## Computed maximum atomic spin moment and maximum gap near the Fermi level for point defects in crystals that contain aluminium

This table holds maximum atomic spin moment and maximum gap near the Fermi level for 14 point defects in crystals that contain aluminium. The calculations used r2SCAN as implemented in VASP. The relaxed structures come from PBE.

```
crystal,crystal structure,defect,max. spin moment of an atom (μB),max. gap near the Fermi level (eV)
Al2O3,R-3c,"Al vacancy, cell of 39 atoms",0.449,6.0
AlBO3,R-3c,"Pb-doped, cell of 40 atoms",0.321,4.6
AlN,wurtzite,"Mg-doped, cell of 36 atoms",0.171,4.4
ScAl5N6,R3,"O-doped, cell of 24 atoms",0.150,3.3
AlB2N3,Cmc2_1,"N interstitial, cell of 49 atoms",0.498,3.1
Al2GaN3,R3,"Sn-doped, cell of 48 atoms",0.146,3.0
YAlO3,R3,16.7% P,0.337,2.2
Al5GaN6,P31m,"Pb-doped, cell of 36 atoms",0.192,1.9
CrAl3O6,R3,"Al vacancy (site 3 of 3), cell of 39 atoms",2.851,1.5
ZnAl2Se4,Ama2,12.5% As,0.354,1.1
Al3GaB2N6,Cm,"Al interstitial, cell of 37 atoms",0.210,1.1
AlAs,zinc blende,"Al-on-As antisite, cell of 32 atoms",0.168,0.7
InAlN2,R3m,"Al vacancy, cell of 27 atoms",0.480,0.5
Al4SbAs3,R3m,"Al vacancy (site 3 of 4), cell of 31 atoms",0.233,0.4
```

The Al vacancy in Al2O3 has the largest maximum gap near the Fermi level, at 6.0 eV. The Al vacancy in Al4SbAs3 has the smallest maximum gap near the Fermi level, at 0.4 eV. We see no clear link between the maximum atomic spin moment and the maximum gap near the Fermi level here. Compare Mg-doped AlN and the Al-on-As antisite in AlAs. Their maximum atomic spin moment is almost the same, 0.171 μB and 0.168 μB, but the maximum gap near the Fermi level differs: 4.4 eV against 0.7 eV. Crystals that contain oxygen (4 of them) average 3.6 eV in maximum gap near the Fermi level, the rest 1.9 eV.